**Band gap, surface energy and mean nearest-neighbour distance of films with (11-20) faces**

Each row of the table is one of 10 films with (11-20) faces, and the columns give the band gap, surface energy and mean nearest-neighbour distance. These values were obtained by calculation with r2SCAN in VASP 6.6.1.

| crystal | crystal structure | film | band gap (eV) | surface energy (J/m²) | mean nearest-neighbour distance (Å) |
|---|---|---|---|---|---|
| MgO(11-20) | wurtzite | 8.3 Å | 3.71 | 1.581 | 1.93 |
| NaYbS2(11-20) | R-3m | 3.9 Å | 3.61 | 0.761 | 2.58 |
| ZnS(11-20) | R3m | 3.8 Å | 3.49 | 0.428 | 2.24 |
| MgZnSeS(11-20) | R3m | 8.1 Å | 3.09 | 0.445 | 2.36 |
| GaInAsN(11-20) | P3m1 | 3.7 Å | 2.10 | 0.516 | 2.03 |
| MgCdS2(11-20) | R-3m | 15.2 Å | 1.33 | 0.861 | 2.56 |
| CaCuSb(11-20) | P6_3/mmc | 8.8 Å | 1.01 | 0.922 | 2.69 |
| TiAlN2(11-20) | R-3m | 5.8 Å | 0.00 | 3.034 | 1.96 |
| Ta2CN(11-20) | P3m1 | 6.5 Å | 0.00 | 1.601 | 2.00 |
| AlB2(11-20) | P6/mmm | 7.5 Å | 0.00 | 2.158 | 1.90 |

Start by finding the ends of the range. TiAlN2(11-20) has the highest surface energy in the table, 3.034 J/m², and ZnS(11-20) has the lowest surface energy, 0.428 J/m². Sort the rows by band gap and the surface energy mostly drops as you go, so a larger band gap usually means a lower surface energy. The trend breaks for MgO(11-20) and GaInAsN(11-20): MgO(11-20) has a larger band gap (3.71 eV, against 2.10 eV for GaInAsN(11-20)), but the surface energy of MgO(11-20) is higher, at 1.581 J/m² against 0.516 J/m². Splitting the table helps here. Crystals that contain sulfur, 4 in all, average 0.624 J/m² in surface energy, and the rest average 1.635 J/m².